# Calculation of maximum zone-centre phonon frequency without LO shift, volume per atom and formation energy for crystals of three elements

Below, 11 crystals of three elements are listed together with their maximum zone-centre phonon frequency without LO shift, volume per atom and formation energy, which were obtained from MACE-MPA-0 calculations in MACE. The mean atomic mass in the table is not a result of the calculations but follows from the formula.

| crystal | max. phonon at Γ, no LO shift (cm⁻¹) | volume per atom (Å³) | mean atomic mass (u) | formation energy (eV/atom) |
|---|---|---|---|---|
| Ba4TeSe3 (Pm-3m) | 122 | 39.0 | 114 | -1.964 |
| SrGaIn (Pnma) | 159 | 27.1 | 91 | -0.467 |
| HfNiGe (half-Heusler) | 221 | 16.7 | 103 | -0.717 |
| Fe2Ni3Pt3 (P-4m2) | 239 | 13.2 | 109 | -0.189 |
| CrFeNi2 (P4mm) | 246 | 11.3 | 56 | 0.034 |
| Ni4PtGe (P-6m2) | 262 | 12.4 | 84 | -0.102 |
| Mg4CuAs3 (P-6m2) | 337 | 21.6 | 48 | -0.250 |
| Al2CoCu (P2/m) | 345 | 12.9 | 44 | -0.191 |
| Hf4TiC5 (Immm) | 662 | 12.2 | 82 | -0.969 |
| MnAl2B6 (C2/m) | 800 | 8.1 | 19 | -0.130 |
| YHO2 (Pmn2_1) | 2959 | 11.8 | 30 | -2.786 |

A tendency is seen for the volume per atom to fall as the maximum zone-centre phonon frequency without LO shift rises: a higher maximum zone-centre phonon frequency without LO shift mostly goes with a smaller volume per atom. One exception is given by Al2CoCu, whose maximum zone-centre phonon frequency without LO shift (345 cm⁻¹) is higher than that of CrFeNi2 (246 cm⁻¹) while its volume per atom (12.9 Å³) is larger than that of CrFeNi2 (11.3 Å³).